### A look at density and volume per atom in crystals of space group Pm-3m

None of the values below were measured. The density and volume per atom of these 8 crystals of space group Pm-3m were calculated with r2SCAN+D3(BJ) in VASP.

| crystal | density (g/cm³) | volume per atom (Å³) |
|---|---|---|
| AlIn3N4 | 7.6 | 11.64 |
| In | 6.9 | 27.55 |
| Se | 6.0 | 21.87 |
| Al3InN4 | 5.5 | 9.49 |
| Ba4TeS3 | 4.5 | 35.58 |
| Ca3SnO | 3.8 | 22.08 |
| S | 3.2 | 16.66 |
| Si | 3.0 | 15.78 |

Ba4TeS3 tops the list for volume per atom with 35.58 Å³, while Al3InN4 comes last with 9.49 Å³. Whatever connection there may be between density and volume per atom, it does not show up in these numbers. A crystal's density follows from two numbers: the mean atomic mass and the volume per atom. Dividing the first, in u, by the second, in Å³, and multiplying by 1.6605 yields g/cm³.